**Electron affinity, ionisation energy and minimum direct gap across films that contain tellurium**

We calculated the electron affinity, ionisation energy and minimum direct gap of 14 films that contain tellurium with LAK, using VASP, and collected the results in the table below. The geometries used here had been relaxed with PBEsol first.

```
crystal,crystal structure,film,electron affinity (eV),ionisation energy (eV),minimum direct gap (eV)
Mg2TeS(11-20),–,"9 Å, S at the surface",2.8,6.397,3.5
ZnCdTeSe(11-20),P3m1,4.3 Å,3.1,5.939,2.8
MgTe(10-10),P6_3mc,7.9 Å,3.3,5.923,2.7
MgZnCd3Te5(11-20),R3m,4.5 Å,3.1,5.615,2.5
Zn5TeSeS3(100),Imm2,5.9 Å,3.4,5.250,2.0
Cd5Te2SeS2(11-20),R3m,8.7 Å,3.9,5.813,1.9
CdPbTeSe(11-20),P3m1,11.6 Å,3.5,4.965,1.8
Pb5TeSe2S2(11-20),R-3m,8.6 Å,3.3,4.789,1.5
BiSbTe2Se(010),Cm,4.2 Å,3.4,4.929,1.5
Cd5Te2S3(110),–,"10 Å, Te at the surface",3.7,5.064,1.4
In2TeS(100),Pmn2_1,8.4 Å,4.4,5.523,1.4
HgCdTe2(11-20),–,"9 Å, Te at the surface",3.9,5.199,1.3
Ge2BiSbTe5(010),Cm,12.1 Å,3.9,4.431,0.5
Sn3Te2Se(10-10),P-3m1,15.1 Å,3.9,4.087,0.2
```

The ionisation energy mostly goes up with the minimum direct gap. Compare CdPbTeSe(11-20) and In2TeS(100). The minimum direct gap is 1.8 eV for CdPbTeSe(11-20) and 1.4 eV for In2TeS(100), so CdPbTeSe(11-20) has the larger minimum direct gap. Still, its ionisation energy of 4.965 eV is lower than the 5.523 eV of In2TeS(100). Of all entries, Mg2TeS(11-20) has the largest minimum direct gap (3.5 eV) and Sn3Te2Se(10-10) the smallest minimum direct gap (0.2 eV). Averaged over the 3 crystals that contain magnesium, the minimum direct gap is 2.9 eV. For the others it is 1.5 eV.